The table below lists the densities of states near the Fermi level of 16 crystals that contain lithium, calculated with r2SCAN+rVV10 in VASP 6.6.1. Structural relaxation had been performed separately, with PBE, before the values reported here were computed. Mean atomic masses are also listed. They follow from the formula of each crystal rather than from the calculations.

| crystal | DOS within 0.2 eV of the Fermi level (states/eV per atom) | mean atomic mass (u) |
|---|---|---|
| CaLi4CdSi2 (R-3m) | 0.18 | 29.55 |
| Li4FeCuO4 (P2/m) | 0.32 | 21.11 |
| Li2Mg4NiPt (R-3m) | 0.40 | 45.61 |
| CaLi4CdSn2 (R-3m) | 0.24 | 52.21 |
| LiMg2Ag (Heusler) | 0.32 | 40.86 |
| LiNi3C (Pm-3m) | 0.60 | 39.01 |
| LiCuH2 (P4/mmm) | 0.05 | 18.13 |
| Li2AgSn (F-43m) | 0.26 | 60.12 |
| Li2FeOsN6 (R-3) | 0.69 | 34.40 |
| Li2LuIn (Heusler) | 0.19 | 75.92 |
| LiMnO2 (R3m) | 0.58 | 23.47 |
| LiPbN (P4_2/mmc) | 0.22 | 76.05 |
| LiCoAs (P4/nmm) | 0.68 | 46.93 |
| Li2NiAg4Pt (R-3m) | 0.34 | 87.39 |
| CaLi4CdGe2 (R-3m) | 0.21 | 40.69 |
| Li4MnCuO4 (P2/m) | 0.27 | 21.02 |

The highest density of states near the Fermi level in the table belongs to Li2FeOsN6 (0.69 states/eV per atom), whereas the lowest density of states near the Fermi level is found for LiCuH2 (0.05 states/eV per atom). Comparing the columns for mean atomic mass and density of states near the Fermi level reveals no consistent trend. The series CaLi4CdSi2 0.18 states/eV per atom, CaLi4CdGe2 0.21 states/eV per atom, CaLi4CdSn2 0.24 states/eV per atom replaces one element by successive members further down the same group. The density of states near the Fermi level increases with every step.